The table below collects the formation energy, volume per atom and density for 11 crystals that contain molybdenum, computed with r2SCAN in the unnamed plane-wave code. Mean atomic mass is different: there is no calculation behind it, just the chemical formula.

<table>
<tr><th>crystal</th><th>mean atomic mass (u)</th><th>formation energy (eV/atom)</th><th>volume per atom (Å³)</th><th>density (g/cm³)</th></tr>
<tr><td>Au7Mo (Im-3m)</td><td>184.3</td><td>0.24</td><td>17.8</td><td>17.198</td></tr>
<tr><td>W3Mo2 (R-3m)</td><td>148.7</td><td>0.00</td><td>15.8</td><td>15.623</td></tr>
<tr><td>WMoC (P2_12_12)</td><td>97.3</td><td>-0.12</td><td>12.4</td><td>12.999</td></tr>
<tr><td>WMoN2 (P6_3/mmc)</td><td>77.0</td><td>-0.35</td><td>10.0</td><td>12.734</td></tr>
<tr><td>NbRu4Mo (C2/m)</td><td>98.9</td><td>0.12</td><td>14.8</td><td>11.080</td></tr>
<tr><td>TiRuMo2N4 (P3m1)</td><td>49.6</td><td>-0.57</td><td>9.9</td><td>8.323</td></tr>
<tr><td>V3Mo2 (R-3m)</td><td>68.9</td><td>-0.12</td><td>14.1</td><td>8.109</td></tr>
<tr><td>CrMoCN (P-6m2)</td><td>43.5</td><td>-0.23</td><td>9.1</td><td>7.903</td></tr>
<tr><td>VMoSi4 (C2/m)</td><td>43.2</td><td>-0.43</td><td>13.0</td><td>5.531</td></tr>
<tr><td>MoO3 (P4/ncc)</td><td>36.0</td><td>-2.05</td><td>13.6</td><td>4.381</td></tr>
<tr><td>Ti3MoSi2C6 (C2)</td><td>30.6</td><td>-0.07</td><td>12.1</td><td>4.190</td></tr>
</table>

Nothing in the table has a formation energy above that of Au7Mo, 0.24 eV/atom, or below that of MoO3, -2.05 eV/atom. On the whole, formation energy and mean atomic mass go up together, in the sense that crystals whose formation energy is higher mostly have a higher mean atomic mass. Not every pair fits. With -0.07 eV/atom, Ti3MoSi2C6 has a higher formation energy than WMoN2 (-0.35 eV/atom), and still its mean atomic mass of 30.6 u is lower than that of WMoN2, 77.0 u.